The table below lists the calculated minimum direct gap, ionisation energy and electron affinity of 6 sheets that contain bismuth. All values were obtained with PBE+D3 in SIESTA 5.4.2.

```
crystal                              form  minimum direct gap (eV)  ionisation energy (eV)  electron affinity (eV)
CdBiClO2                         2 layers                     3.07                    6.78                    3.77
LaBiS2O                      single layer                     0.92                    5.26                    4.34
Bi2Te2Se          turned 180°, Te over Te                     0.91                    5.27                    4.52
Bi2Sb2Te3Se3                     2 layers                     0.45                    5.10                    4.69
Bi2S3         parallel, S over a deeper S                     0.71                    6.19                    5.49
BiSbTe3                      single layer                     1.08                    5.21                    4.36
```

Among these crystals, CdBiClO2 has the largest minimum direct gap (3.07 eV), while Bi2Sb2Te3Se3 has the smallest (0.45 eV). When the crystals are compared pairwise, the one with the larger electron affinity mostly has the smaller minimum direct gap. An exception is found in Bi2S3 and Bi2Sb2Te3Se3. The electron affinity is 5.49 eV for Bi2S3 and 4.69 eV for Bi2Sb2Te3Se3, so Bi2S3 has the larger electron affinity, while its minimum direct gap, 0.71 eV, is larger than that of Bi2Sb2Te3Se3, 0.45 eV.